Calculated formation energy, band gap and mean nearest-neighbour distance of crystals of four elements

For 10 crystals of four elements, the formation energy, band gap and mean nearest-neighbour distance were calculated with r2SCAN, using the unnamed code, and the results are collected in the table.

```
crystal	structure	formation energy (eV/atom)	band gap (eV)	mean nearest-neighbour distance (Å)
Hg2SnPbS4	Cmmm	-0.317	0.0	2.816
ZnSnPb2Te4	P2/m	-0.339	0.0	3.067
Ac4LiHgGe2	R-3m	-0.481	0.0	3.372
Ti4PdPt3Si8	Pm	-0.494	0.0	2.464
Zn4CdTeSe4	R3m	-0.727	0.2	2.496
TiTa2VC4	P4/mmm	-0.789	0.0	2.180
ZrTaNb2N4	P4mm	-1.296	0.0	2.215
AgGeBO4	I-4	-1.696	2.3	1.641
ZrHfTi2N4	P4/mmm	-1.879	0.0	2.193
Ba3Zr2HfO9	P-3m1	-3.618	3.9	2.268
```

- In most pairs of crystals, the one with the larger mean nearest-neighbour distance also has the higher formation energy.
- Compare Ba3Zr2HfO9 with TiTa2VC4: although Ba3Zr2HfO9 has the larger mean nearest-neighbour distance, 2.268 Å as opposed to 2.180 Å, its formation energy (-3.618 eV/atom) is lower than that of TiTa2VC4 (-0.789 eV/atom).
- The tendency is broken by Ac4LiHgGe2 and Hg2SnPbS4 as well. Here the larger mean nearest-neighbour distance belongs to Ac4LiHgGe2, 3.372 Å as opposed to 2.816 Å, whereas the formation energy is lower for Ac4LiHgGe2 (-0.481 eV/atom) than for Hg2SnPbS4 (-0.317 eV/atom).
- The mean nearest-neighbour distance spans from 1.641 Å for AgGeBO4 to 3.372 Å for Ac4LiHgGe2.